### Bulk modulus, volume per atom and shear modulus for crystals of space group Cm

Here we look at 10 crystals of space group Cm. Their bulk modulus, volume per atom and shear modulus were calculated with SevenNet-l3i5, using SevenNet 0.13.0, and are collected in the table.

```
crystal      bulk modulus (GPa)  volume per atom (Å³)  shear modulus (GPa)
Ta2Nb4Se15                39.32                  27.3                   17
CrW2MoN4                 320.54                   9.8                  122
ZrSi5Ge6                  65.87                  21.6                   25
ZrW3Si5                  183.29                  15.1                   58
AlGa2In2As5               54.62                  26.0                   27
Si7Ge3Sn2                 63.69                  23.4                   33
Ga2Co3Sn2                123.95                  16.3                   39
Sn4Se5S3                  29.83                  27.0                   15
YGa2InO6                 108.66                  12.8                   52
La2ScAlO6                112.71                  15.5                   46
```

If we order the crystals by shear modulus, the volume per atom mostly falls along the list. Not every pair follows this. Although Ta2Nb4Se15 has a higher shear modulus than Sn4Se5S3 (17 GPa against 15 GPa), its volume per atom is larger (27.3 Å³ against 27.0 Å³). The volume per atom ranges from 9.8 Å³ for CrW2MoN4 up to 27.3 Å³ for Ta2Nb4Se15.